We calculated the band gap and mean nearest-neighbour distance of 11 films that contain tellurium with PBEsol, using the unnamed plane-wave code. The table shows the results.

```
crystal          crystal structure                     film  band gap (eV)  mean nearest-neighbour distance (Å)
ScTe(11-20)              NiAs type                   18.2 Å           0.00                               2.8668
In5AuTe3(110)                    –  12 Å, Au at the surface           0.00                               2.8582
GaInTe2(11-20)                R-3m                    8.5 Å           0.00                               2.7937
GeTe(001)                   P4/nmm                   13.3 Å           0.40                               2.7861
HfPtSn2Te8(110)                  –  11 Å, Hf at the surface           0.30                               2.7458
MgCd3Te4(11-20)                R3m                    4.6 Å           2.18                               2.7324
LiTa2AgTe6(010)               C2/m                    3.7 Å           0.51                               2.7194
ZnCdTe2(11-20)                P3m1                   13.3 Å           1.49                               2.6504
HgZnTe2(11-20)                 R3m                   11.1 Å           0.89                               2.6503
Cd2TeSe(11-20)                P3m1                    6.7 Å           1.72                               2.6346
ZnTe(110)              zinc blende                   17.3 Å           1.56                               2.6014
```

Taking the 3 crystals that contain cadmium separately, their mean band gap is 1.80 eV, compared with 0.46 eV for the remaining crystals. The band gap and the mean nearest-neighbour distance tend to move in opposite directions: a larger band gap usually goes with a smaller mean nearest-neighbour distance. An exception is MgCd3Te4(11-20), whose band gap of 2.18 eV is larger than that of HgZnTe2(11-20) (0.89 eV), while its mean nearest-neighbour distance, 2.7324 Å, is larger than that of HgZnTe2(11-20), 2.6503 Å.